**Results on ionisation energy and mean nearest-neighbour distance for films with (001) faces that contain oxygen**

This report covers 6 films with (001) faces that contain oxygen. Their ionisation energy and mean nearest-neighbour distance were obtained from PBE calculations carried out in VASP and are given in the following table.

\begin{tabular}{lrrrr}
\hline
crystal & crystal structure & film & ionisation energy (eV) & mean nearest-neighbour distance (Å) \\
\hline
MgWO4(001) & P2/c & 10.0 Å & 7.714 & 1.852 \\
ZnSnO3(001) & C2/m & 18.0 Å & 7.554 & 1.979 \\
TeO2(001) & P2\_12\_12\_1 & 8.8 Å & 6.920 & 1.882 \\
SnO2(001) & rutile & 8.1 Å & 6.437 & 2.030 \\
HfO2(001) & – & 13 Å, O at the surface & 5.893 & 2.067 \\
Ba2HfO4(001) & I4/mmm & 6.8 Å & 3.557 & 2.324 \\
\hline
\end{tabular}

The values of ionisation energy are bounded by those of MgWO4(001) and Ba2HfO4(001), at 7.714 eV and 3.557 eV respectively. On the whole, mean nearest-neighbour distance and ionisation energy move in opposite directions across the table, although individual crystals depart from this. The comparison of ZnSnO3(001) with TeO2(001) runs against this tendency. Although the mean nearest-neighbour distance of ZnSnO3(001) is larger, at 1.979 Å compared with 1.882 Å, its ionisation energy of 7.554 eV is higher than the 6.920 eV of TeO2(001).